### Calculated volume per atom, effective electron mass and effective hole mass of crystals that contain magnesium

Below are r2SCAN values of volume per atom, effective electron mass and effective hole mass for 11 crystals that contain magnesium, all calculated with VASP 6.6.1.

| crystal | volume per atom (Å³) | electron mass (mₑ) | hole mass (mₑ) |
|---|---|---|---|
| MgZnAl4O8 (Cm) | 9.7 | 0.4 | 3.44 |
| MgAs2O6 (P-42_1m) | 9.7 | 0.3 | 2.35 |
| Mg3Zn2Cd3O8 (Pmm2) | 10.9 | 0.2 | 2.14 |
| Mg3ZnSi2Sn2O12 (P1) | 11.1 | 0.4 | 2.51 |
| CaMgHN (C2) | 13.1 | 1.3 | 1.18 |
| MgZnSeS (P3m1) | 22.7 | 0.2 | 0.46 |
| Mg3CdTe2Se2 (Pmmm) | 24.1 | 0.2 | 0.46 |
| Mg3BeTe4 (P-43m) | 30.7 | 0.3 | 0.46 |
| MgPbSe2 (P6_3mc) | 32.0 | 0.8 | 0.56 |
| SrMgTe2 (P4/mmm) | 32.8 | 0.2 | 0.29 |
| MgCd2Te3 (Imm2) | 34.7 | 0.1 | 0.30 |

Averaged over the 4 crystals that contain oxygen, the volume per atom is 10.3 Å³, against 27.2 Å³ for the rest. The effective hole mass is usually smaller where the volume per atom is larger. MgPbSe2 runs against this trend: its volume per atom is larger than that of MgZnSeS (32.0 Å³ against 22.7 Å³), yet its effective hole mass is larger (0.56 mₑ against 0.46 mₑ).